### Band gaps computed for a set of crystals of space group Amm2 that contain oxygen

Below are calculated band gaps for 12 crystals of space group Amm2 that contain oxygen. The method throughout is PBE, and the code is Quantum ESPRESSO. The mean atomic mass is not a calculated result. It follows directly from the formula.

```
crystal     mean atomic mass (u)  band gap (eV)
HfSnPb2O6                  80.76          2.397
Ba2TaBiO6                  76.06          1.113
PbZrO3                     69.28          2.695
Hf3SnO8                    65.18          2.821
IrMoO5                     52.60          0.000
Ba2ScNbO6                  50.85          1.716
K4BiPO5                    43.30          0.000
Ba2CaTi3O9                 40.16          2.304
Zr3GeO8                    39.52          2.567
Zr3TiO8                    37.46          2.758
KInH2O2                    31.32          1.212
Mn2AsPO8                   28.65          0.000
```

Averaged over the 3 crystals that contain zirconium, the band gap is 2.673 eV, compared with 1.285 eV for the remaining ones. We see no clear connection between the mean atomic mass and the band gap in these crystals.